This table gathers calculated band gaps for 6 crystals that contain cadmium. The calculations were done in Elk with PBEsol. The crystal structures had been relaxed with HSE06 before these calculations. The mean atomic mass simply follows from each formula and does not come from the calculations.

| crystal | structure | band gap (eV) | mean atomic mass (u) |
|---|---|---|---|
| MgCdS2 | P3m1 | 1.839 | 50 |
| CdS | wurtzite | 1.016 | 72 |
| Cd2SeS | P3m1 | 0.608 | 84 |
| CdSe | wurtzite | 0.471 | 96 |
| CdTe | wurtzite | 0.580 | 120 |
| CdTe | zinc blende | 0.544 | 120 |

MgCdS2 has the largest band gap here, 1.839 eV, while CdSe has the smallest band gap, 0.471 eV. On the whole, the mean atomic mass goes down as the band gap goes up: where the band gap is larger, the mean atomic mass tends to be lower. The tendency does not hold everywhere. Compare CdTe (wurtzite) and CdSe: the band gap is 0.580 eV for CdTe (wurtzite) and 0.471 eV for CdSe, while the mean atomic mass is 120 u for CdTe (wurtzite) and 96 u for CdSe, so the mean atomic mass of CdTe (wurtzite) is higher. Among the crystals that contain sulfur, 3 in all, the mean band gap is 1.154 eV, while the remaining crystals average 0.532 eV. Replacing one element by heavier members of its group, CdS 1.016 eV, CdSe 0.471 eV, CdTe (wurtzite) 0.580 eV, does not shift the band gap the same way at every step.